We calculate the density of states near the Fermi level, degree of spin polarisation near the Fermi level and maximum atomic spin moment of 6 crystals that contain cobalt with rSCAN, using VASP, and collect the results in the table below. The calculations start from structures relaxed with LDA.

| crystal | structure | DOS within 0.2 eV of the Fermi level (states/eV per atom) | degree of spin polarisation (%) | max. spin moment of an atom (μB) |
|---|---|---|---|---|
| CoNi2Cu | Cmmm | 0.80 | 63 | 1.94 |
| Fe2Co2Ni | I4mm | 0.69 | 64 | 2.68 |
| FeCoPb2O6 | Fm-3m | 0.49 | 29 | 3.04 |
| Fe2Co2Pt | I4mm | 0.48 | 46 | 3.04 |
| Fe2Co2Pd | I4mm | 0.46 | 51 | 3.04 |
| MnGa2Co | Heusler | 0.37 | 11 | 3.37 |

The degree of spin polarisation near the Fermi level ranges from 11 % for MnGa2Co to 64 % for Fe2Co2Ni. The degree of spin polarisation near the Fermi level and the maximum atomic spin moment run in opposite directions, with a higher degree of spin polarisation near the Fermi level generally going with a smaller maximum atomic spin moment. Compared with CoNi2Cu, Fe2Co2Ni has a higher degree of spin polarisation near the Fermi level (64 % against 63 %) but a larger maximum atomic spin moment (2.68 μB against 1.94 μB), contrary to the trend. CoNi2Cu and Fe2Co2Ni have nearly the same degree of spin polarisation near the Fermi level (63 % and 64 %), but their maximum atomic spin moment differs clearly (1.94 μB against 2.68 μB). Moving one element down its group gives the series Fe2Co2Ni 64 %, Fe2Co2Pd 51 %, Fe2Co2Pt 46 %, and the degree of spin polarisation near the Fermi level drops at each step.